## Table of density and mean nearest-neighbour distance for crystals that contain silver

This entry covers 17 crystals that contain silver. Their density and mean nearest-neighbour distance were calculated with PBEsol, using VASP.

```
crystal	structure	density (g/cm³)	mean nearest-neighbour distance (Å)
Zn2CdAg	Heusler	9.1	2.754
LaAgSO	P4/nmm	6.8	2.496
AlNi2Ag	F-43m	8.3	2.543
Ba2Ag2CS	P-6m2	6.4	2.679
Sc2AlAg3O6	C2/m	5.9	1.992
In5Ag9	P3m1	9.3	2.907
FeAgS2O8	C2/m	3.9	1.582
YAg3Si2	P6/mmm	7.2	2.696
Cu2AgSn	Amm2	9.5	2.686
InAg6Sn	P4/mmm	10.2	2.932
LiAg	CsCl type	6.3	2.693
Li4AgF5	I4/mmm	3.7	1.952
In3Ag3Au2	Pmm2	11.8	2.886
Fe6AgSn4	R-3m	9.0	2.543
LuAgSeO	I4_1md	8.8	2.289
AlAgAu	R3m	11.2	2.660
CrAgS2	P-3m1	5.7	2.475
```

Of all entries, In3Ag3Au2 shows the highest density (11.8 g/cm³). The lowest density belongs to Li4AgF5 (3.7 g/cm³). In this table, the density tends to be higher where the mean nearest-neighbour distance is larger. LiAg has a larger mean nearest-neighbour distance than LuAgSeO, at 2.693 Å against 2.289 Å. Yet its density is lower, at 6.3 g/cm³ against 8.8 g/cm³. Likewise, Zn2CdAg has a larger mean nearest-neighbour distance than AlAgAu, at 2.754 Å compared with 2.660 Å. Its density of 9.1 g/cm³ is nevertheless lower than the 11.2 g/cm³ of AlAgAu. Ba2Ag2CS and AlAgAu are close in mean nearest-neighbour distance: 2.679 Å and 2.660 Å. In density they are far apart: 6.4 g/cm³ and 11.2 g/cm³.